## Density of states near the Fermi level, substitution energy, distance to the site's neighbours and change in volume per atom of zirconium-doped crystals

This entry collects the density of states near the Fermi level, substitution energy, distance to the site's neighbours and change in volume per atom of 12 zirconium-doped crystals. All values come from r2SCAN calculations run in the unnamed plane-wave code.

| crystal | crystal structure | defect | DOS within 0.4 eV of the Fermi level (states/eV per atom) | substitution energy (eV) | mean distance to neighbours (Å) | change in volume (%) |
|---|---|---|---|---|---|---|
| TaVC2 | R-3m | Zr-doped, cell of 28 atoms | 0.410 | -0.327 | 2.2506 | 1.1 |
| TiAl | P4/mmm | Zr-doped, cell of 32 atoms | 0.814 | 0.095 | 2.8883 | 1.3 |
| HfTi7Si8 | Pm | Zr-doped, cell of 32 atoms | 0.361 | -0.101 | 2.6934 | 1.3 |
| HfTi2CN2 | Imm2 | Zr-doped, cell of 30 atoms | 0.331 | 0.130 | 2.2447 | 1.8 |
| Ti2Sn | P6_3/mmc | Zr-doped, cell of 36 atoms | 0.769 | -0.237 | 3.0631 | 0.9 |
| TiTaNb2N4 | P3m1 | Zr-doped, cell of 32 atoms | 0.306 | -0.905 | 2.2426 | 0.8 |
| Ta3Nb2C5 | R-3m | Zr-doped, cell of 40 atoms | 0.315 | -0.863 | 2.2882 | 0.7 |
| Ti5Se4 | I4/m | Zr-doped, cell of 27 atoms | 0.741 | -0.013 | 2.7485 | 1.7 |
| TaNb3C3 | R3m | Zr-doped, cell of 28 atoms | 0.359 | -0.102 | 2.2339 | 1.1 |
| WSiGe | Pmmn | Zr-doped, cell of 24 atoms | 0.214 | -0.787 | 2.7452 | 2.4 |
| Ta2Nb3C5 | R-3m | Zr-doped, cell of 40 atoms | 0.328 | -0.779 | 2.2841 | 0.7 |
| TaC | rock salt | Zr-doped, cell of 54 atoms | 0.298 | -0.821 | 2.2807 | 0.5 |

As a rule, though with exceptions, a crystal whose substitution energy is higher also has a higher density of states near the Fermi level. Not every pair follows it, however. For Zr-doped HfTi2CN2 the substitution energy is 0.130 eV and for Zr-doped Ti2Sn it is -0.237 eV, so Zr-doped HfTi2CN2 has the higher substitution energy, but its density of states near the Fermi level of 0.331 states/eV per atom is lower than the 0.769 states/eV per atom found for Zr-doped Ti2Sn. Of the crystals in the table, Zr-doped TiAl has the highest density of states near the Fermi level, at 0.814 states/eV per atom, and Zr-doped WSiGe has the lowest, at 0.214 states/eV per atom. The defect energies are for neutral defects, where atoms are exchanged with the pure elements.